We calculate the formation energy and lattice parameter a of 16 crystals of space group P-42_1m that contain oxygen. We use PBE+U and run the calculations in VASP. The table below shows the results. No calculation gives the mean atomic mass. We take it from the formula.

| crystal | formation energy (eV/atom) | a (Å) | mean atomic mass (u) |
|---|---|---|---|
| Na2MnCr2O7 | −1.91 | 8.407 | 26 |
| FeGe2Pb2O7 | −1.85 | 8.468 | 61 |
| Sr2CoSi2O7 | −3.10 | 8.104 | 34 |
| Tl2CoP2O7 | −2.17 | 8.073 | 53 |
| Gd2Ge3N4O3 | −1.63 | 7.959 | 53 |
| Na2V2ZnO7 | −2.27 | 8.408 | 27 |
| V2Be2GeO7 | −2.49 | 7.383 | 25 |
| Sr2Ti2MnO7 | −3.25 | 8.502 | 36 |
| Sr2CoGe2O7 | −2.52 | 8.262 | 41 |
| Mn3GeO5 | −2.05 | 6.837 | 35 |
| K2V2MnO7 | −2.40 | 8.756 | 29 |
| La2Zn2CrO7 | −2.71 | 8.038 | 48 |
| Rb2V2FeO7 | −2.31 | 8.830 | 37 |
| Ca2CoGe2O7 | −2.48 | 8.055 | 33 |
| K2CoP2O7 | −2.53 | 8.047 | 26 |
| V2CdAg2O7 | −1.64 | 8.803 | 45 |

In this table the mean atomic mass and the lattice parameter a show no clear relation. The mean lattice parameter a is 7.827 Å for the 6 crystals that contain germanium and 8.397 Å for all others. At the top of the lattice parameter a scale stands Rb2V2FeO7, with 8.830 Å. At the bottom stands Mn3GeO5, with 6.837 Å.